# Density and mean nearest-neighbour distance of crystals of space group P3m1

I calculated the density and mean nearest-neighbour distance of 11 crystals of space group P3m1 with PBE+D4. The program used was CP2K. The results are collected in the table. The mean atomic mass is not a calculated result. It follows directly from the chemical formula.

```
crystal	density (g/cm³)	mean nearest-neighbour distance (Å)	mean atomic mass (u)
ZnCdTe2	5.7	2.706	108.25
AlIn2Sb2As	5.1	2.647	95.84
AlGa2Sb3	5.1	2.659	88.62
AlIn2Sb2P	4.9	2.596	88.52
AlIn2Sb2N	5.5	2.387	85.69
GaInAs2	5.4	2.517	83.60
Ga3SbAs2	5.3	2.489	80.13
AlIn2AsP2	4.4	2.496	65.58
InBSbN	6.2	1.902	65.35
GaInN2	6.4	2.007	53.14
LiAlO2	2.7	1.773	16.48
```

- The table spans values of the mean nearest-neighbour distance from 1.773 Å to 2.706 Å. The top value is found for ZnCdTe2. The bottom value is found for LiAlO2.
- Crystals with a higher mean atomic mass tend to have a larger mean nearest-neighbour distance as well. This is a general trend and not a strict rule.
- Comparing AlIn2Sb2N and AlIn2AsP2 shows an exception. The mean atomic mass is higher for AlIn2Sb2N (85.69 u) than for AlIn2AsP2 (65.58 u). The mean nearest-neighbour distance, however, is smaller for AlIn2Sb2N (2.387 Å) than for AlIn2AsP2 (2.496 Å).
- The series AlIn2Sb2N 2.387 Å, AlIn2Sb2P 2.596 Å, AlIn2Sb2As 2.647 Å follows one group of the periodic table downward. The mean nearest-neighbour distance becomes larger at every step.